Here we look at 7 crystals that contain scandium. For each one, SevenNet-0 calculations in SevenNet 0.13.0 gave the Young's modulus, density, longitudinal speed of sound and elastic constant C33 shown in the table. Some of these crystals exist only on paper, and calculations like these do not show which of them can be made.

| crystal | structure | Young's modulus (GPa) | density (g/cm³) | longitudinal speed of sound (km/s) | C33 (GPa) |
|---|---|---|---|---|---|
| ScTaCo2 | P4/mmm | 89 | 9.57 | 4.5 | 228.97 |
| Sc3C2Br | P-3m1 | 122 | 4.22 | 6.2 | 164.84 |
| La2ScAlO6 | R-3 | 126 | 6.01 | 6.0 | 258.26 |
| Mg4ScAlO7 | P6_3/mmc | 149 | 3.09 | 8.3 | 237.14 |
| ScAlSnPbO6 | R3 | 153 | 6.63 | 5.7 | 199.76 |
| Ba3Sc2HfO9 | P-3m1 | 158 | 6.10 | 5.8 | 195.64 |
| ScAl2InO6 | R3 | 222 | 4.99 | 7.6 | 228.09 |

The highest density in the table belongs to ScTaCo2 (9.57 g/cm³), the lowest to Mg4ScAlO7 (3.09 g/cm³). Where the longitudinal speed of sound is higher, the density is usually lower. Not every pair follows this. For ScAl2InO6 and Sc3C2Br the longitudinal speed of sound is 7.6 km/s and 6.2 km/s, and the density is 4.99 g/cm³ and 4.22 g/cm³, so ScAl2InO6 has the higher longitudinal speed of sound but the higher density.